For 11 crystals that contain magnesium I computed the effective hole mass, effective electron mass and formation energy with PBE. The calculations were carried out in VASP 6.6.1, and the table summarizes the results.

```
crystal	structure	hole mass (mₑ)	electron mass (mₑ)	formation energy (eV/atom)
Mg2Sn3O8	P6_3mc	3.15	0.28	-1.946
SrMgBr4	R-3m	1.20	0.31	-1.712
MgSnO3	R32	2.19	0.26	-2.077
Mg5Zn3SeS7	P3m1	0.71	0.24	-1.153
Mg3Se2S	P-6m2	0.57	0.43	-1.215
Mg3Zn4CdSe8	P3m1	0.33	0.12	-0.884
MgS	P6_3mc	0.77	0.26	-1.420
Ba2MgBr6	P-3m1	3.59	0.43	-1.943
MgZn5Se3S3	P3m1	0.38	0.14	-0.843
SrMgTeO	Cmcm	0.52	0.24	-1.866
Mg2ZnCdS4	P4mm	0.50	0.31	-0.934
```

I observe a general tendency for the formation energy to be lower in crystals whose effective hole mass is larger, with some exceptions. This does not hold for Mg5Zn3SeS7 and SrMgTeO. Although Mg5Zn3SeS7 has the larger effective hole mass (0.71 mₑ against 0.52 mₑ), its formation energy (-1.153 eV/atom) is higher than that of SrMgTeO (-1.866 eV/atom). At -0.843 eV/atom, the formation energy of MgZn5Se3S3 is the highest in the table. The lowest formation energy, -2.077 eV/atom, belongs to MgSnO3. I find a mean formation energy of -0.954 eV/atom for the 4 crystals that contain zinc, and of -1.740 eV/atom for the rest.